**Table of density of states near the Fermi level and work function: films with (001) faces that contain molybdenum**

PBEsol calculations in VASP gave the density of states near the Fermi level and work function listed here for 7 films with (001) faces that contain molybdenum.

```
crystal        crystal structure                     film  DOS within 0.2 eV of the Fermi level (states/eV per atom)  work function (eV)
Ti2Mo5(001)                    –  11 Å, Ti at the surface                                                       0.95               3.406
W2Mo5(001)                     –   11 Å, W at the surface                                                       0.93               4.258
TiMoSi(001)                    –   7 Å, Mo at the surface                                                       0.74               4.779
FeOsMoB4(001)                  –  12 Å, Os at the surface                                                       0.48               5.307
Ti2MoSi6(001)               C222                   19.4 Å                                                       0.52               3.757
CoNiMoB4(001)                  –  12 Å, Ni at the surface                                                       0.27               5.098
Ta2Mo5(001)                    –  11 Å, Ta at the surface                                                       0.97               4.132
```

The highest density of states near the Fermi level belongs to Ta2Mo5(001) (0.97 states/eV per atom), the lowest to CoNiMoB4(001) (0.27 states/eV per atom). Where the density of states near the Fermi level is higher, the work function tends to be smaller. W2Mo5(001) goes against this: its density of states near the Fermi level is higher than that of Ti2MoSi6(001) (0.93 states/eV per atom against 0.52 states/eV per atom), yet its work function is larger (4.258 eV against 3.757 eV).